Data set: outward shift of the neighbours and maximum atomic spin moment of hafnium vacancies in crystals that contain oxygen

This data set lists the outward shift of the neighbours and maximum atomic spin moment of 8 hafnium vacancies in crystals that contain oxygen. All values were calculated with r2SCAN in the unnamed code.

| crystal | crystal structure | defect | mean outward shift of neighbours (Å) | max. spin moment of an atom (μB) |
|---|---|---|---|---|
| ScHfTaO6 | P4_2nm | Hf vacancy, cell of 35 atoms | 0.21 | 1.1 |
| Zr2HfSiO8 | Cmmm | Hf vacancy, cell of 47 atoms | 0.16 | 0.6 |
| HfZn2SnO6 | R3 | Hf vacancy, cell of 39 atoms | 0.14 | 0.6 |
| BaSrHf2O6 | Cmmm | Hf vacancy, cell of 29 atoms | 0.11 | 0.7 |
| SrHfO3 | Pnma | Hf vacancy, cell of 39 atoms | 0.11 | 0.7 |
| Hf2SiSnO8 | I-4m2 | Hf vacancy (4-fold site), cell of 23 atoms | 0.07 | 0.5 |
| ZrHf3O8 | Pmm2 | Hf vacancy (site 1 of 2), cell of 23 atoms | 0.04 | 0.8 |
| HfTiO4 | Pmc2_1 | Hf vacancy, cell of 23 atoms | -0.35 | 0.8 |

There is no discernible trend connecting maximum atomic spin moment with outward shift of the neighbours in this set. At 0.21 Å, the outward shift of the neighbours of the Hf vacancy in ScHfTaO6 is the largest in the table, whereas that of the Hf vacancy in HfTiO4, at -0.35 Å, is the smallest.